We calculate the density and minimum optical phonon frequency of 7 crystals of three elements with SevenNet-0, using SevenNet, and collect the results in the table below.

| crystal | structure | density (g/cm³) | min. optical phonon at Γ (cm⁻¹) |
|---|---|---|---|
| PtW3Si5 | Imm2 | 11.6 | 67.73 |
| NiCuRh | I4mm | 10.0 | 131.86 |
| BaZrO3 | cubic perovskite | 6.0 | 83.10 |
| KInPd | half-Heusler | 5.1 | 87.73 |
| FeNiF4 | Cmmm | 4.3 | 67.44 |
| Mg3Te2Se | Imm2 | 3.6 | 51.29 |
| ScHF | half-Heusler | 3.1 | 49.37 |

NiCuRh has the highest minimum optical phonon frequency in the table, 131.86 cm⁻¹, and ScHF has the lowest, 49.37 cm⁻¹. Sort the table by density, and the minimum optical phonon frequency mostly increases along with it. Compare PtW3Si5 and KInPd: the density is 11.6 g/cm³ for PtW3Si5 and 5.1 g/cm³ for KInPd, while the minimum optical phonon frequency is 67.73 cm⁻¹ and 87.73 cm⁻¹. So PtW3Si5 has the higher density but a lower minimum optical phonon frequency.